### Properties of crystals that contain titanium: density, formation energy and mean nearest-neighbour distance

Listed here are 15 crystals that contain titanium with their density, formation energy and mean nearest-neighbour distance. The values were calculated with LDA, using GPAW 26.7.0. The column of mean atomic mass is fixed by the formula of each crystal and is not a computed result.

```
crystal	structure	mean atomic mass (u)	density (g/cm³)	formation energy (eV/atom)	mean nearest-neighbour distance (Å)
TiWO4	I-4m2	49.3	7.809	-2.78	1.93
CaLaTiAlO6	F-43m	35.0	5.411	-3.58	2.03
KScTi2O6	Fm-3m	27.6	4.176	-3.02	2.06
Ba2TiSnO6	Amm2	53.7	6.840	-3.03	2.11
Hf3TiN4	P4/mmm	79.9	12.365	-2.12	2.16
TiTaC2	P4/mmm	63.2	10.232	-0.87	2.17
Ti5TaSi2C4	P-3m1	43.7	6.212	-0.91	2.19
TiCoSi	half-Heusler	45.0	5.479	-0.68	2.37
TiS2	Pa-3	37.3	3.656	-1.19	2.42
TiNbW2Si4	Pmm2	77.6	8.841	-0.30	2.55
TiWSi4	C2/m	57.3	7.107	-0.48	2.60
Ti2NiMo	Heusler	62.6	7.626	-0.31	2.61
TiInCu2	Heusler	72.4	8.527	-0.18	2.64
TiZn6W	P4/mmm	78.0	9.635	-0.10	2.66
TiBrCl	P4/nmm	54.4	4.483	-1.22	2.69
```

The mean nearest-neighbour distance is largest for TiBrCl and smallest for TiWO4, the two values being 2.69 Å and 1.93 Å. A higher formation energy generally goes with a larger mean nearest-neighbour distance in this table, with some exceptions. One exception is TiNbW2Si4: its formation energy of -0.30 eV/atom is higher than the -1.22 eV/atom of TiBrCl, but its mean nearest-neighbour distance, 2.55 Å, is smaller than that of TiBrCl, 2.69 Å.